# Data on crystals that contain lanthanum: band gap and formation energy

Calculations with r2SCAN in VASP 6.6.1 gave the band gap and formation energy listed here for 11 crystals that contain lanthanum.

| crystal | structure | band gap (eV) | formation energy (eV/atom) |
|---|---|---|---|
| LaAl6 | Pm-3m | 0.00 | 0.49 |
| ThLaZn4 | Pmma | 0.00 | -0.34 |
| La2Zn6Ge2Sn | Amm2 | 0.00 | -0.47 |
| LaNi2Pd3 | Cmmm | 0.00 | -0.47 |
| LaTe | wurtzite | 0.00 | -1.22 |
| LaSc3Se6 | Imm2 | 1.00 | -1.92 |
| LaGeNO2 | I2_12_12_1 | 0.43 | -2.06 |
| LaTiFePbO6 | F-43m | 0.95 | -2.65 |
| LaTiAlPbO6 | F-43m | 2.93 | -3.11 |
| LaLuY2O6 | I-42m | 3.30 | -3.51 |
| LaYSi2O7 | C2 | 5.33 | -3.52 |

The band gap and the formation energy tend to move in opposite directions: a larger band gap usually goes with a lower formation energy. LaSc3Se6 and LaGeNO2 go against this tendency. The band gap of LaSc3Se6 is larger (1.00 eV against 0.43 eV), yet its formation energy is higher: -1.92 eV/atom against -2.06 eV/atom. Of all entries, LaAl6 has the highest formation energy (0.49 eV/atom) and LaYSi2O7 the lowest (-3.52 eV/atom). Averaged over the 5 crystals that contain oxygen, the formation energy is -2.97 eV/atom. For the rest it is -0.66 eV/atom.